**Maximum atomic spin moment and maximum gap near the Fermi level in a set of point defects in crystals that contain lithium**

For 17 point defects in crystals that contain lithium, the maximum atomic spin moment and maximum gap near the Fermi level given below were calculated with PBE using SIESTA. Each crystal structure had been relaxed with PBEsol beforehand.

\begin{tabular}{lrrrr}
\hline
crystal & crystal structure & defect & max. spin moment of an atom (μB) & max. gap near the Fermi level (eV) \\
\hline
LiF & rock salt & S-doped, cell of 32 atoms & 0.692 & 6.3 \\
LiAlO2 & R-3m & Al vacancy, cell of 63 atoms & 0.367 & 6.1 \\
LiCl & rock salt & Pb-doped, cell of 32 atoms & 0.508 & 4.3 \\
NaLiAsPN4 & I-4 & Li vacancy, cell of 31 atoms & 0.111 & 3.9 \\
LiNbZnO4 & P4\_122 & Zn vacancy, cell of 27 atoms & 0.295 & 3.4 \\
Li5TaO5 & C2/m & W-doped, cell of 66 atoms & 0.607 & 3.0 \\
NaLiTa2O6 & R3 & Ti-doped, cell of 40 atoms & 0.134 & 3.0 \\
Li7TaO6 & R3 & 16.7\% N & 0.668 & 2.8 \\
LiHS & Ama2 & Li vacancy, cell of 47 atoms & 0.411 & 2.6 \\
LiNbO3 & R-3 & Pb-doped, cell of 40 atoms & 0.340 & 2.4 \\
Li7BiO6 & R3 & F-doped, cell of 28 atoms & 0.177 & 2.1 \\
Li2ZnGeO4 & Pc & 12.5\% N & 0.716 & 1.9 \\
LiInO2 & I4\_1/amd & Li vacancy, +1.2\% biaxial strain in the (001) plane, cell of 31 atoms & 0.161 & 1.8 \\
LiTaO3 & R3c & 16.7\% N & 0.757 & 1.8 \\
LiAgCl2 & R-3m & Co-doped, cell of 28 atoms & 1.937 & 1.0 \\
CaLiSb & P4/nmm & Ca interstitial, +1\% biaxial strain in the (001) plane, cell of 25 atoms & 0.000 & 0.8 \\
Li4PbSe2I2 & P4/mmm & 25\% Sb & 0.471 & 0.5 \\
\hline
\end{tabular}

Co-doped LiAgCl2 has the largest maximum atomic spin moment in the table, 1.937 μB, and the Ca interstitial in CaLiSb the smallest, 0.000 μB. No clear link between maximum atomic spin moment and maximum gap near the Fermi level can be seen in these values.